## Volume per atom and effective hole mass in a set of crystals that contain tin

Calculations with LAK in VASP 6.6.1 provide the volume per atom and effective hole mass of 12 crystals that contain tin, which are given in the table below.

| crystal | volume per atom (Å³) | hole mass (mₑ) |
|---|---|---|
| Na2WSnO6 (R-3) | 11.753 | 3.54 |
| HfSi2SnO8 (I-4m2) | 10.739 | 2.23 |
| TiSn3O8 (I-42m) | 11.241 | 2.07 |
| HfGe2SnO8 (Cmm2) | 10.990 | 1.71 |
| GeSnO3 (Amm2) | 13.558 | 1.47 |
| Si2GeSnO8 (Cmm2) | 9.309 | 1.46 |
| SiGeSn2O8 (Imm2) | 10.504 | 1.44 |
| Sn2O3 (P2_1/c) | 14.415 | 1.42 |
| Si2GeSnO8 (Immm) | 9.344 | 1.38 |
| BaSrHfSnO6 (F-43m) | 14.197 | 1.23 |
| HfSnO4 (R-3m) | 10.987 | 1.13 |
| CsSnBr3 (cubic perovskite) | 40.626 | 0.09 |

In this table, the effective hole mass and the volume per atom show no clear relation. The largest volume per atom is found for CsSnBr3 and the smallest for Si2GeSnO8 (Cmm2).